The following table gives the density and mean nearest-neighbour distance of 8 crystals that contain silicon, as calculated in MACE 0.3.16 with MACE-MPA-0+D3(BJ). The mean atomic mass in the table is not a result of the calculations. It follows directly from the formula.

```
crystal                density (g/cm³)  mean nearest-neighbour distance (Å)  mean atomic mass (u)
Ba3SiO5 (I4/mcm)                   5.6                               2.1333                 57.79
HfSiC2 (R3m)                       7.3                               1.9682                 57.65
LiInSi (half-Heusler)              4.3                               2.6678                 49.95
Cd3SiO5 (P4/nmm)                   6.2                               1.9064                 49.48
SiGe3O8 (P3)                       3.0                               1.6951                 31.16
Si2SnCO8 (C2)                      3.6                               1.5651                 26.24
Ca2SiO4 (I4/mmm)                   3.8                               1.9410                 24.61
Al2Si4O11 (P-1)                    2.5                               1.6407                 20.13
```

- Of the crystals in the table, LiInSi has the largest mean nearest-neighbour distance, at 2.6678 Å, and Si2SnCO8 has the smallest, at 1.5651 Å.
- In most cases, a larger mean nearest-neighbour distance goes together with a higher mean atomic mass.
- Compare Ca2SiO4 and SiGe3O8: the mean nearest-neighbour distance is larger for Ca2SiO4 (1.9410 Å as opposed to 1.6951 Å), yet the mean atomic mass of Ca2SiO4 is lower, at 24.61 u against 31.16 u.